# Computed density of states near the Fermi level and work function for films that contain silicon

Below are 11 films that contain silicon with their density of states near the Fermi level and work function. All values were calculated with PBE in VASP.

\begin{tabular}{lrrrr}
\hline
crystal & crystal structure & film & DOS within 0.2 eV of the Fermi level (states/eV per atom) & work function (eV) \\
\hline
Si5C3(11-20) & R3m & 4.8 Å & 0.26 & 4.683 \\
Ti2ZnSi(110) & Pmmm & 6.8 Å & 1.21 & 4.267 \\
MnIrSi(010) & Pnma & 7.7 Å & 0.59 & 4.744 \\
PtSi(010) & – & 7 Å, Pt at the surface & 0.38 & 4.878 \\
Pd2SiGe(001) & P2\_1/m & 18.9 Å & 0.37 & 4.453 \\
VSi(010) & Amm2 & 9.0 Å & 0.64 & 4.080 \\
HfMoSi(001) & Pnma & 12.3 Å & 0.54 & 4.267 \\
WMoSi2Ge2(100) & C2/m & 4.0 Å & 1.04 & 4.468 \\
ScVSi4(110) & F222 & 6.3 Å & 0.49 & 4.122 \\
Ta4Mo2SiC5(100) & – & 10 Å, Mo at the surface & 0.37 & 4.324 \\
Fe3Si(110) & Fm-3m & 9.9 Å & 0.91 & 4.713 \\
\hline
\end{tabular}

There is no obvious link between the work function and the density of states near the Fermi level here. With a work function of 4.453 eV, Pd2SiGe(001) is very close to WMoSi2Ge2(100) at 4.468 eV. Their density of states near the Fermi level is another matter, at 0.37 states/eV per atom and 1.04 states/eV per atom respectively. PtSi(010) has the largest work function in the table, at 4.878 eV, and VSi(010) the smallest, at 4.080 eV.